We ran PET-OMAD-S calculations in UPET for 9 gallium vacancies. The table shows the resulting outward shift of the neighbours, defect formation energy and maximum shift of a host atom.

```
crystal     crystal structure                                                     defect  mean outward shift of neighbours (Å)  defect formation energy (eV)  max. shift of a host atom (Å)
GaInSbP                   R3m                               Ga vacancy, cell of 27 atoms                                −0.529                         0.288                            2.3
Ga8As7N                    R3                 Ga vacancy (site 3 of 4), cell of 31 atoms                                −0.233                         1.537                            0.8
GaP                 rock salt                               Ga vacancy, cell of 31 atoms                                 0.123                         1.730                            0.1
GaInSbAs                 Pmm2                               Ga vacancy, cell of 31 atoms                                −0.361                         2.004                            0.5
Ga7SbAs2P4                 Cm  Ga vacancy (next to 1 As, 1 P and 2 Sb), cell of 27 atoms                                −0.361                         2.205                            0.7
Ti2AlGa                  Cmmm                               Ga vacancy, cell of 31 atoms                                −0.014                         2.840                            0.0
Ga3SbAsP                 Imm2        Ga vacancy (next to 2 As and 2 P), cell of 29 atoms                                −0.255                         2.993                            0.4
Ga4InAs2P3                R3m                 Ga vacancy (site 3 of 4), cell of 29 atoms                                −0.241                         3.253                            0.3
Al4Ga3P7                  R3m                 Ga vacancy (site 2 of 3), cell of 41 atoms                                −0.156                         4.422                            0.2
```

A larger outward shift of the neighbours mostly goes with a smaller maximum shift of a host atom here. The Ga vacancy in Ga8As7N breaks the pattern when set beside the Ga vacancy in GaInSbAs. Its outward shift of the neighbours is larger (−0.233 Å against −0.361 Å). Its maximum shift of a host atom, however, is larger (0.8 Å against 0.5 Å). The 4 crystals that contain antimony have a mean maximum shift of a host atom of 1.0 Å. The others average 0.3 Å.

All defects here carry no charge. The energies assume atoms are exchanged with the pure elements.